### Crystals that contain aluminium: Young's modulus and elastic constant C11

Each row is one of 10 crystals that contain aluminium. The columns hold Young's modulus and elastic constant C11. The values come from MACE-MPA-0 calculations run in MACE.

```
crystal	structure	Young's modulus (GPa)	C11 (GPa)
CrAl2B6	R-3m	291.17	504
CrAlNi6	P4/mmm	253.43	351
LuYScAlO6	R3	200.47	300
HfAlNi6	P4/mmm	231.71	270
AlCu2Mo	P4/mmm	153.65	260
Al2Au	antifluorite	125.39	155
MgAlGa3CdS8	R3m	75.05	132
Al8Sb4AsP3	R3m	76.10	110
Al2Tl2CoAu	R-3m	59.15	86
Al2Ga3Bi2As3	R3m	52.08	74
```

Crystals with a higher Young's modulus mostly have a higher elastic constant C11 as well. HfAlNi6 and LuYScAlO6 are one exception to this. The Young's modulus of HfAlNi6 is higher (231.71 GPa against 200.47 GPa). Its elastic constant C11 is lower (270 GPa against 300 GPa).